## Calculated transverse speed of sound, elastic constant C11, elastic constant C44 and formation energy for crystals that contain selenium

The table lists the transverse speed of sound, elastic constant C11, elastic constant C44 and formation energy of 6 crystals that contain selenium, calculated with PET-MAD-S 1.6+D3(BJ) in UPET.

```
crystal     structure  transverse speed of sound (km/s)  C11 (GPa)  C44 (GPa)  formation energy (eV/atom)
Cd3Hg2SeS4      I-4m2                             1.479         81         21                      -0.610
MgScSe2I        I-4m2                             1.940         58         13                      -1.458
Mg3Te2Se        I-4m2                             2.006         64         21                      -1.183
CdCu2SiSe4      I-42m                             2.068         88         34                      -0.460
MgZnSe2         P-6m2                             2.145         91         29                      -1.022
Y4As2Se3        P-6m2                             2.319        115         19                      -1.696
```

Of all entries, the formation energy of CdCu2SiSe4 was highest (-0.460 eV/atom), and that of Y4As2Se3 was lowest (-1.696 eV/atom). Crystals with a higher formation energy mostly had a higher elastic constant C44 as well. Cd3Hg2SeS4 was an exception when compared with MgZnSe2. Its formation energy was higher, -0.610 eV/atom against -1.022 eV/atom, and yet its elastic constant C44 was lower, 21 GPa against 29 GPa. It was not shown by calculations of this kind that all of these crystals can be made, and some exist only on paper.